**Results for crystals that contain phosphorus: band gaps**

For 15 crystals that contain phosphorus, the table shows band gaps. These are results of PBE0 calculations run in VASP 6.6.1. Crystal structures were relaxed with r2SCAN before these calculations. The mean atomic mass comes from the formula, not from the calculations.

| crystal | structure | mean atomic mass (u) | band gap (eV) |
|---|---|---|---|
| Al2Ga4P3N3 | C222 | 39.0 | 2.57 |
| Al3GaAs3P | Pm | 50.8 | 2.84 |
| Ga2In2SbAsP2 | P1 | 78.5 | 1.32 |
| Al2InP2N | Pm | 40.8 | 1.67 |
| Sc2AsPO8 | I-4m2 | 27.0 | 7.05 |
| In3AsP2 | Pmm2 | 80.2 | 1.65 |
| ZnSnP2 | I-42d | 61.5 | 2.44 |
| Ag6AsPS8 | Pm | 63.1 | 2.54 |
| Ga7As6P | R3 | 69.2 | 2.28 |
| CrPO4 | Cmcm | 24.5 | 4.36 |
| AlGaIn3P5 | R3m | 59.6 | 2.30 |
| Al6GaBP8 | P1 | 30.6 | 2.81 |
| ScPO4 | I4_1/amd | 23.3 | 7.45 |
| Al3GaIn2As3P3 | Cm | 58.2 | 2.32 |
| B5Sb2P3 | R3m | 39.0 | 1.55 |

Crystals with a larger band gap mostly have a lower mean atomic mass. One exception: Ag6AsPS8 has a larger band gap than B5Sb2P3, 2.54 eV against 1.55 eV, but a higher mean atomic mass, 63.1 u against 39.0 u.

The smallest band gap is that of Ga2In2SbAsP2, 1.32 eV. The largest is that of ScPO4, 7.45 eV. Among the crystals, the 3 that contain oxygen average 6.29 eV in band gap. The others average 2.19 eV. For Al2InP2N and In3AsP2 the band gap is nearly equal, 1.67 eV against 1.65 eV, whilst the mean atomic mass is 40.8 u against 80.2 u.